The table below lists 11 point defects in crystals that contain tin with their change in volume per atom, density of states near the Fermi level and distance to the site's neighbours. All values were calculated with r2SCAN in the unnamed plane-wave code.

```
crystal    crystal structure                      defect  change in volume (%)  DOS within 0.4 eV of the Fermi level (states/eV per atom)  mean distance to neighbours (Å)
Pt2Sn3              P6_3/mmc                    4.17% Al                 -1.02                                                       0.30                            2.971
Th2Sn3Bi3               R-3m  Al-doped, cell of 32 atoms                 -0.69                                                       0.55                            3.373
BaZnSnSb2             Cmc2_1  Se-doped, cell of 30 atoms                 -0.68                                                       0.17                            3.182
Si2GeSnC2               P3m1                      25% Ga                 -0.35                                                       0.10                            2.286
Si5Sn                  P-3m1                      2.5% P                 -0.26                                                       0.10                            2.396
VSn2                    Fddd                    12.5% Sb                 -0.22                                                       0.61                            3.258
GeSn                    Imm2  In-doped, cell of 30 atoms                 -0.11                                                       0.11                            2.639
Ge7Sn                   Amm2  Tl-doped, cell of 32 atoms                  0.28                                                       0.11                            2.602
SiGe5Sn4                Imm2                    12.5% Sb                  0.90                                                       0.17                            2.666
AuSn               NiAs type                      25% Ga                  1.13                                                       0.38                            2.851
Ag5HgSn2                  Pm                       5% Pb                  3.99                                                       0.29                            3.251
```

The distance to the site's neighbours is almost equal for VSn2 with 12.5% Sb (3.258 Å) and Ag5HgSn2 with 5% Pb (3.251 Å). Their density of states near the Fermi level differs clearly, with 0.61 states/eV per atom against 0.29 states/eV per atom. Crystals with a larger distance to the site's neighbours mostly have a higher density of states near the Fermi level as well. This does not hold for Se-doped BaZnSnSb2 and AuSn with 25% Ga. The distance to the site's neighbours of Se-doped BaZnSnSb2 is larger (3.182 Å against 2.851 Å), but its density of states near the Fermi level of 0.17 states/eV per atom is lower than the 0.38 states/eV per atom of AuSn with 25% Ga. Among the entries, 4 crystals contain germanium. Their density of states near the Fermi level averages 0.12 states/eV per atom, and that of the other crystals 0.34 states/eV per atom.